### Computed transverse speed of sound, heat capacity at 300 K, maximum zone-centre phonon frequency without LO shift and elastic constant C11 for crystals that contain iridium

What follows is a table of 11 crystals that contain iridium with their transverse speed of sound, heat capacity at 300 K, maximum zone-centre phonon frequency without LO shift and elastic constant C11, each value calculated with PET-OMAD-S in UPET.

| crystal | structure | transverse speed of sound (km/s) | isobaric heat capacity at 300 K (J/(K·mol of atoms)) | max. phonon at Γ, no LO shift (cm⁻¹) | C11 (GPa) |
|---|---|---|---|---|---|
| Hg2Ir | P4/mmm | 1.788 | 24.66 | 187.46 | 220.53 |
| V3Ir | Pm-3n | 3.201 | 23.08 | 313.88 | 407.53 |
| NbAlIr2 | P4/mmm | 2.840 | 23.45 | 359.42 | 405.56 |
| IrRu | WC type | 3.304 | 23.72 | 237.48 | 638.93 |
| AlCuIr2 | P4/mmm | 2.566 | 23.41 | 317.25 | 396.17 |
| IrSn2 | fluorite | 1.761 | 24.54 | 153.38 | 173.71 |
| PtIrSi | half-Heusler | 2.369 | 22.80 | 368.14 | 444.17 |
| IrSbTe | P2_13 | 2.611 | 24.04 | 198.97 | 242.79 |
| Co3IrSi4 | R3 | 3.340 | 21.98 | 432.24 | 358.24 |
| CuIr | P4/mmm | 2.229 | 24.56 | 243.56 | 358.25 |
| IrAsSe | P2_13 | 3.021 | 23.30 | 268.03 | 318.67 |

The heat capacity at 300 K and the maximum zone-centre phonon frequency without LO shift broadly run against each other here, so that a higher heat capacity at 300 K usually comes with a lower maximum zone-centre phonon frequency without LO shift. An example that does not follow the pattern is NbAlIr2, whose heat capacity at 300 K of 23.45 J/(K·mol of atoms) exceeds the 23.08 J/(K·mol of atoms) of V3Ir, while the maximum zone-centre phonon frequency without LO shift of NbAlIr2 (359.42 cm⁻¹) is higher than that of V3Ir (313.88 cm⁻¹). The maximum zone-centre phonon frequency without LO shift ranges from 153.38 cm⁻¹ for IrSn2 up to 432.24 cm⁻¹ for Co3IrSi4.